Lattice parameter a and density in a set of crystals of space group P2_13 that contain oxygen

The table lists 6 crystals of space group P2_13 that contain oxygen with their lattice parameter a and density, calculated with CHGNet 0.3.0 in the chgnet package. Only the mean atomic mass is taken from the formula. The other values are calculated.

| crystal | a (Å) | mean atomic mass (u) | density (g/cm³) |
|---|---|---|---|
| SiO2 | 7.244 | 20.03 | 2.10 |
| GeO2 | 7.337 | 34.88 | 3.52 |
| SnO2 | 7.918 | 50.24 | 4.03 |
| ZrSO | 5.775 | 46.43 | 4.80 |
| SnSO | 5.792 | 55.59 | 5.70 |
| HfSO | 5.702 | 75.52 | 8.12 |

Crystals with a higher density mostly have a smaller lattice parameter a. The tendency does not hold for SnO2 and SiO2. Although SnO2 has the higher density, 4.03 g/cm³ compared with 2.10 g/cm³, its lattice parameter a of 7.918 Å is larger than the 7.244 Å of SiO2. Along SiO2 7.244 Å, GeO2 7.337 Å, SnO2 7.918 Å, where one element is replaced by the next in its group, the lattice parameter a grows step by step. Averaged over the 3 crystals that contain sulfur, the lattice parameter a is 5.756 Å. For the remaining crystals the mean is 7.500 Å. Of all entries, SnO2 has the largest lattice parameter a (7.918 Å) and HfSO has the smallest (5.702 Å).